**Crystals of space group Cc that contain phosphorus: lattice parameter a and minimum direct gap**

For 6 crystals of space group Cc that contain phosphorus, we calculated lattice parameter a and minimum direct gap with PBE, using CP2K. The results are given in the following table. Unlike the other columns, the mean atomic mass is taken from the formula and not from the calculations.

| crystal | a (Å) | minimum direct gap (eV) | mean atomic mass (u) |
|---|---|---|---|
| SbPO5 | 6.20 | 1.4 | 33.25 |
| AlGa2P3 | 6.75 | 1.8 | 43.23 |
| BiPO5 | 5.22 | 2.1 | 45.71 |
| Ga2BP3 | 6.33 | 1.6 | 40.53 |
| AsPO5 | 5.79 | 2.6 | 26.56 |
| ZnSnAsP | 8.26 | 0.2 | 72.50 |

When the crystals are compared pairwise, the one with the larger lattice parameter a mostly has the smaller minimum direct gap. Not every pair follows the rule. For AlGa2P3 the lattice parameter a is 6.75 Å and for SbPO5 it is 6.20 Å, yet the minimum direct gap of AlGa2P3 (1.8 eV) is larger than that of SbPO5 (1.4 eV).

Along the series AsPO5 5.79 Å, SbPO5 6.20 Å, BiPO5 5.22 Å, the steps down the group do not all shift the lattice parameter a the same way. The largest lattice parameter a in the table belongs to ZnSnAsP, at 8.26 Å, and the smallest to BiPO5, at 5.22 Å.